Minimum direct gaps of crystals that contain caesium from calculation

For 11 crystals that contain caesium, the minimum direct gaps listed here were calculated with PBE, using CP2K. All structures had first been relaxed with r2SCAN. Unlike the other columns, the mean atomic mass comes from the formula, not from the calculations.

| crystal | mean atomic mass (u) | minimum direct gap (eV) |
|---|---|---|
| Cs2PtI6 (Fm-3m) | 135.8 | 0.6 |
| Cs3AuS (P6_3/mmc) | 125.6 | 1.8 |
| CsAuO (Cmcm) | 115.3 | 1.6 |
| Cs3AgS (P6_3/mmc) | 107.7 | 1.7 |
| Cs2PtC2 (P-3m1) | 97.0 | 1.2 |
| Cs2RbAsBr6 (Fm-3m) | 90.6 | 2.9 |
| Cs2PbF6 (Fm-3m) | 65.2 | 4.2 |
| Cs3TaO8 (I-42m) | 59.0 | 3.3 |
| Cs2TiCl6 (Fm-3m) | 58.5 | 2.3 |
| CsLiS (P6_3/mmc) | 57.3 | 2.2 |
| CsRbZrF6 (P-3m1) | 47.1 | 7.0 |

Broadly, the mean atomic mass and the minimum direct gap move in opposite directions, with some exceptions. For Cs3AuS, the mean atomic mass of 125.6 u exceeds the 97.0 u of Cs2PtC2, yet its minimum direct gap is larger, 1.8 eV against 1.2 eV, contrary to the trend. Between Cs2PtI6 and CsRbZrF6 lies the full spread in minimum direct gap, from 0.6 eV to 7.0 eV.